The following table contains the density, volume per atom and band gap of 8 crystals that contain oxygen. These values were obtained by calculation with TM, run in VASP 6.6.1. The mean atomic mass was determined from the chemical formula and not from the calculations.

| crystal | structure | density (g/cm³) | mean atomic mass (u) | volume per atom (Å³) | band gap (eV) |
|---|---|---|---|---|---|
| Hf3TiO8 | Immm | 8.214 | 59 | 12.0 | 2.68 |
| Ge2Bi2O7 | Fd-3m | 8.439 | 61 | 12.1 | 2.47 |
| KNbO3 | P4mm | 4.589 | 36 | 13.0 | 1.65 |
| KNbO3 | R3m | 4.569 | 36 | 13.1 | 2.48 |
| RbKNb2O6 | I4mm | 5.059 | 41 | 13.3 | 1.62 |
| SmAuO3 | cubic perovskite | 9.672 | 79 | 13.6 | 0.00 |
| Sr2MoO4 | I4/mmm | 5.631 | 48 | 14.1 | 0.00 |
| LaSnO | P4/nmm | 6.642 | 91 | 22.8 | 0.00 |

No crystal in the table exceeded LaSnO in volume per atom (22.8 Å³), and none fell below Hf3TiO8 (12.0 Å³). A smaller band gap was usually found in the crystals whose volume per atom was larger. This tendency did not hold for KNbO3 (R3m) and Ge2Bi2O7. Although KNbO3 (R3m) had the larger volume per atom (13.1 Å³ against 12.1 Å³), its band gap of 2.48 eV was larger than the 2.47 eV of Ge2Bi2O7.